### Worked example: density and volume per atom of crystals that contain magnesium

Here we look at 10 crystals that contain magnesium. Their density and volume per atom were calculated with SevenNet-l3i5, using SevenNet 0.13.0, and are collected in the table. The mean atomic mass in the table is simply derived from the formula of each crystal.

| crystal | structure | density (g/cm³) | volume per atom (Å³) | mean atomic mass (u) |
|---|---|---|---|---|
| MgPbTeSe | R3m | 6.4 | 28.4 | 109.52 |
| Mg2Pt | P6_222 | 7.1 | 19.1 | 81.23 |
| MgTe | P6_3mc | 3.6 | 34.6 | 75.95 |
| MgIn2N2 | R-3m | 6.3 | 14.9 | 56.39 |
| Mg2ZnSnO4 | I4mm | 5.1 | 12.2 | 37.09 |
| BaMgBO3F | P-6 | 4.1 | 14.0 | 34.21 |
| MgMoO4 | Cmcm | 3.7 | 13.9 | 30.71 |
| Mg4SiGe2SnO12 | P1 | 4.2 | 11.4 | 29.06 |
| MgCoO2 | R-3m | 4.9 | 9.7 | 28.81 |
| Li2MgGeO4 | C2/m | 4.0 | 9.2 | 21.85 |

Crystals with a higher mean atomic mass mostly have a larger volume per atom as well. Not every pair follows this. Although MgPbTeSe has a higher mean atomic mass than MgTe (109.52 u against 75.95 u), its volume per atom is smaller (28.4 Å³ against 34.6 Å³).